**Band gap, ionisation energy and electron affinity across films with (110) faces**

I calculated the band gap, ionisation energy and electron affinity for 7 films with (110) faces with SCAN, using GPAW, and put the results in the table below. The atomic positions and cells were relaxed with PBE first, and the calculations here were run on those structures.

```
crystal       crystal structure                     film  band gap (eV)  ionisation energy (eV)  electron affinity (eV)
InP(110)            zinc blende                   10.5 Å           1.31                   5.421                   4.106
GaAs(110)           zinc blende                   10.2 Å           1.04                   5.150                   4.105
BP(110)             zinc blende                    9.6 Å           0.77                   5.846                   5.079
AlAs(110)           zinc blende                   10.1 Å           1.08                   5.596                   4.511
GaSb(110)           zinc blende                    8.8 Å           0.59                   4.701                   4.108
Si(110)                 diamond          9.7 Å, H-capped           1.35                   4.936                   3.587
BaPbCl4(110)                  –  10 Å, Pb at the surface           3.88                   7.173                   3.289
```

The electron affinity and the band gap tend to move in opposite directions here. Where the electron affinity is larger, the band gap is usually smaller. InP(110) and GaAs(110) go against it. The electron affinity of InP(110) is larger than that of GaAs(110) (4.106 eV and 4.105 eV), but the band gap of InP(110) is larger: 1.31 eV compared with 1.04 eV. The electron affinity ranges from 3.289 eV for BaPbCl4(110) up to 5.079 eV for BP(110).